# Films with (100) faces: density of states near the Fermi level and mean nearest-neighbour distance

For 10 films with (100) faces, I calculated the density of states near the Fermi level and mean nearest-neighbour distance with PBE in the unnamed plane-wave code. The results are in the table below.

| crystal | crystal structure | film | DOS within 0.2 eV of the Fermi level (states/eV per atom) | mean nearest-neighbour distance (Å) |
|---|---|---|---|---|
| IrRu2(100) | Immm | 5.4 Å | 1.305 | 2.5586 |
| FeNi3(100) | Pmmn | 6.1 Å | 1.202 | 2.4630 |
| LaNiSi(100) | I4_1md | 6.3 Å | 0.848 | 2.5376 |
| IrO2(100) | rutile | 6.8 Å | 0.818 | 1.9625 |
| Pt3W(100) | I4/mmm | 7.8 Å | 0.641 | 2.6489 |
| AlIn6(100) | – | 12 Å, In at the surface | 0.501 | 3.1321 |
| Ti4O5(100) | I4/m | 13.3 Å | 0.449 | 2.0114 |
| GePb2(100) | I-4m2 | 7.0 Å | 0.265 | 2.8149 |
| AlBP2(100) | C2/m | 11.8 Å | 0.251 | 2.0170 |
| Si2Ge3Sn6Pb(100) | C2 | 13.3 Å | 0.216 | 2.6831 |

Of the crystals in the table, AlIn6(100) has the largest mean nearest-neighbour distance, at 3.1321 Å, and IrO2(100) has the smallest mean nearest-neighbour distance, at 1.9625 Å. There is no evident connection between the mean nearest-neighbour distance and the density of states near the Fermi level among these crystals. The mean nearest-neighbour distance is 2.5586 Å for IrRu2(100) and 2.5376 Å for LaNiSi(100), practically the same. The density of states near the Fermi level, by contrast, is 1.305 states/eV per atom and 0.848 states/eV per atom respectively.